A worked example: isotopically pure lattice thermal conductivity at 300 K, density and minimum direct gap in crystals of three elements

Here we look at 9 crystals of three elements. For each one, the isotopically pure lattice thermal conductivity at 300 K, density and minimum direct gap were computed with r2SCAN, using the unnamed plane-wave code, and the results are collected in the table.

```
crystal    structure  lattice thermal conductivity at 300 K, single isotopes (W/(m K))  density (g/cm³)  minimum direct gap (eV)
HgCdTe2       Pmc2_1                                                               1.0            6.662                     0.33
MgHgSe2        I-42d                                                               0.9            5.712                     1.21
Ga2In3P5        Imm2                                                              39.0            4.528                     1.32
Ga4AsP3         P3m1                                                              51.8            4.447                     1.39
LaBiO4          C2/c                                                               4.5            7.670                     1.50
Al3Ga2As5      I-4m2                                                              39.0            4.326                     1.62
Al5As4P         Imm2                                                              51.9            3.453                     1.78
Al3Ga2P5       I-4m2                                                              42.8            3.047                     1.96
Ga3AlN4          R3m                                                             144.2            5.446                     2.62
```

There is a tendency here, though not a strict law. A higher isotopically pure lattice thermal conductivity at 300 K generally goes with a larger minimum direct gap. Ga4AsP3 and Al3Ga2As5 run against this tendency. Ga4AsP3 has the higher isotopically pure lattice thermal conductivity at 300 K of the two (51.8 W/(m K) and 39.0 W/(m K)), while its minimum direct gap is smaller (1.39 eV and 1.62 eV). Of all the crystals listed, Ga3AlN4 has the largest minimum direct gap and HgCdTe2 the smallest minimum direct gap, with 2.62 eV and 0.33 eV. Averaged over the 4 crystals that contain aluminium, the minimum direct gap is 2.00 eV, compared with 1.15 eV for the remaining crystals.